Computed values for crystals that contain gold: volume per atom and density

For 9 crystals that contain gold I ran PBE+D3(BJ) calculations in VASP 6.6.1. The table shows the resulting volume per atom and density. The mean atomic mass isn't a calculated result. It follows directly from the formula.

```
crystal                mean atomic mass (u)  volume per atom (Å³)  density (g/cm³)
Ba2AlAuCl8 (P4mm)                     65.18                26.853             4.03
Na4Au2TeC (Amm2)                      78.19                22.867             5.68
AlAuTeS (R3m)                         95.90                25.242             6.31
AuSbPCl (P3m1)                        96.29                23.925             6.68
AlAuSeS (Pmm2)                        83.75                20.642             6.74
GaAuH4 (Cmmm)                         45.12                10.861             6.90
ScAuH4 (Cmmm)                         40.99                 9.197             7.40
AlGaAu (half-Heusler)                 97.89                18.257             8.90
AuO2 (rutile)                         76.32                12.011            10.55
```

As a rough trend, the entries with a higher density have a smaller volume per atom. It doesn't hold for every pair. For AlGaAu I get a density of 8.90 g/cm³ and a volume per atom of 18.257 Å³, for GaAuH4 a density of 6.90 g/cm³ and a volume per atom of 10.861 Å³, so AlGaAu has the higher density but its volume per atom is larger. Although AlGaAu has the larger volume per atom, it is the denser of the two because its atoms are heavier on average: 97.89 u against 45.12 u for GaAuH4. Taking only the 4 crystals that contain aluminium, the average volume per atom is 22.748 Å³. The remaining crystals average 15.772 Å³.